Below are the maximum gap near the Fermi level, distance to the site's neighbours and change in volume per atom of 11 point defects in crystals that contain antimony. Each value was computed with r2SCAN+D3(BJ) in VASP.

```
crystal,crystal structure,defect,max. gap near the Fermi level (eV),mean distance to neighbours (Å),change in volume (%)
SbI3,R-3,12.5% Zn,2.29,2.855,-2.7
BiSb3Te6,R3m,"P-doped, cell of 30 atoms",0.38,2.638,-2.6
Sb2Te2Se,P-1,"As-doped, cell of 30 atoms",0.24,2.939,-1.0
AlIn5Sb6,Cm,20% Cd,0.36,2.794,-0.8
Sb2Se3,Pnma,8.33% As,0.61,2.703,-0.7
Ga5SbAs4,R3m,"Zn-doped, cell of 30 atoms",0.32,2.441,-0.5
SbSeI,Pnma,12.5% Te,0.87,3.001,-0.4
BiSbSe3,Pnma,12.5% Sn,0.81,3.045,-0.3
SbSI,Pnma,"Mg-doped, cell of 24 atoms",1.93,2.539,-0.3
Na3Sb,P6_3/mmc,"Pb-doped, cell of 24 atoms",0.96,3.348,1.1
BiSbTe2Se,P2/m,12.5% I,0.31,3.217,1.7
```

In this set of crystals, maximum gap near the Fermi level and distance to the site's neighbours appear to be unrelated.